For 13 crystals of space group P4/mmm, we calculated the elastic constant C12, elastic constant C13, elastic constant C33 and density with PBEsol, using the unnamed plane-wave code. The results are collected in the table.

| crystal | C12 (GPa) | C13 (GPa) | C33 (GPa) | density (g/cm³) |
|---|---|---|---|---|
| ZnHgTeS | 57.49 | 50 | 126.68 | 8.0 |
| Ba2TaSbO6 | 77.15 | 64 | 205.49 | 7.5 |
| FeGe2 | 75.97 | 68 | 337.50 | 7.9 |
| TiNbAl5W | 159.16 | 88 | 206.84 | 6.1 |
| Hf3TaC4 | 165.27 | 107 | 605.70 | 13.4 |
| Ti2RuMo | 157.60 | 134 | 342.70 | 8.3 |
| NbAl5Ni4 | 127.18 | 143 | 216.00 | 6.1 |
| TiZnCo6C2 | 144.75 | 145 | 467.84 | 8.1 |
| Nb5WMo4 | 155.45 | 149 | 403.67 | 10.5 |
| NbAu3 | 145.25 | 166 | 233.05 | 16.7 |
| NiPt2Sn | 178.42 | 169 | 310.58 | 15.8 |
| TaCo2Ir | 253.28 | 202 | 445.58 | 16.1 |
| Re3W | 217.52 | 320 | 471.81 | 20.7 |

The density and the elastic constant C13 tend to move together in this table, although not every pair of crystals follows the pattern. ZnHgTeS and NbAl5Ni4 go against this tendency. The density is 8.0 g/cm³ for ZnHgTeS and 6.1 g/cm³ for NbAl5Ni4, so it is higher for ZnHgTeS, but the elastic constant C13 of ZnHgTeS is lower: 50 GPa compared with 143 GPa. On average, the density is 7.5 g/cm³ for the 3 crystals that contain titanium. For the remaining crystals it is 12.3 g/cm³.